Each row of the table is one of 16 films with (110) faces, with its work function and mean nearest-neighbour distance as obtained from PBEsol calculations in VASP.

\begin{tabular}{lrrrr}
\hline
crystal & crystal structure & film & work function (eV) & mean nearest-neighbour distance (Å) \\
\hline
ZrTaC2(110) & P4/mmm & 4.6 Å & 3.1 & 2.19 \\
ZrSi2(110) & Cmcm & 14.3 Å & 3.2 & 2.53 \\
TiN(110) & rock salt & 10.4 Å & 3.2 & 2.04 \\
La2Au3Pd(110) & – & 8 Å, Pd at the surface & 3.5 & 2.75 \\
Li2MgTl(110) & Heusler & 7.1 Å & 3.7 & 2.83 \\
KMnFeAs2(110) & Cmme & 4.9 Å & 3.7 & 2.45 \\
TiTaCoRu(110) & P4mm & 6.4 Å & 4.6 & 2.55 \\
CdCoNiGe(110) & P4mm & 8.0 Å & 4.6 & 2.44 \\
TiFe(110) & CsCl type & 8.2 Å & 4.6 & 2.46 \\
AlFe2Ni3(110) & – & 10 Å, Al at the surface & 4.6 & 2.45 \\
MnFe3NiPt(110) & P4mm & 5.4 Å & 4.8 & 2.48 \\
Al4CoRh2Ru(110) & P4mm & 8.3 Å & 4.9 & 2.49 \\
PtReTe2S2(110) & Imm2 & 5.1 Å & 4.9 & 2.40 \\
BeCo2Si(110) & Heusler & 7.5 Å & 5.2 & 2.27 \\
Ni2CuIr(110) & Pmmm & 4.2 Å & 5.2 & 2.49 \\
NiO2(110) & I4/m & 20.0 Å & 7.5 & 1.85 \\
\hline
\end{tabular}

At 2.83 Å, the mean nearest-neighbour distance of Li2MgTl(110) is the largest in this set, while NiO2(110) has the smallest mean nearest-neighbour distance, 1.85 Å. The values in the table do not show any clear tendency linking the work function with the mean nearest-neighbour distance.